**Work function, maximum atomic spin moment and density of states near the Fermi level of films that contain iron**

This table gives 7 films that contain iron and their work function, maximum atomic spin moment and density of states near the Fermi level. All values come from PBE calculations run in Quantum ESPRESSO.

```
crystal        crystal structure                     film  work function (eV)  max. spin moment of an atom (μB)  DOS within 0.2 eV of the Fermi level (states/eV per atom)
FeNiPt2(110)              P4/mmm                    7.7 Å                 5.1                             3.239                                                      1.329
FeNi3(100)                  Pmmn                    4.1 Å                 4.9                             2.977                                                      1.300
FeNi3Pt2(110)                  –  12 Å, Fe at the surface                 4.5                             3.146                                                      1.272
FePd(11-20)                 R-3m                    4.1 Å                 4.5                             3.008                                                      1.036
FeSi(10-10)            NiAs type                    7.2 Å                 4.5                             1.255                                                      0.872
FeMo(110)                      –   9 Å, Fe at the surface                 4.3                             2.663                                                      1.046
MnFe2(0001)            CdI2 type                    4.9 Å                 4.2                             2.768                                                      0.883
```

The smallest work function is found for MnFe2(0001), with 4.2 eV. The largest is found for FeNiPt2(110), with 5.1 eV. The density of states near the Fermi level and the work function tend to rise together. A higher density of states near the Fermi level usually goes with a larger work function. Compare FeMo(110) and FeSi(10-10). The density of states near the Fermi level is 1.046 states/eV per atom for FeMo(110) and 0.872 states/eV per atom for FeSi(10-10). The work function is 4.3 eV for FeMo(110) and 4.5 eV for FeSi(10-10). So FeMo(110) has the higher density of states near the Fermi level but the smaller work function. The 3 crystals that contain nickel have a mean work function of 4.8 eV. The others have a mean of 4.4 eV.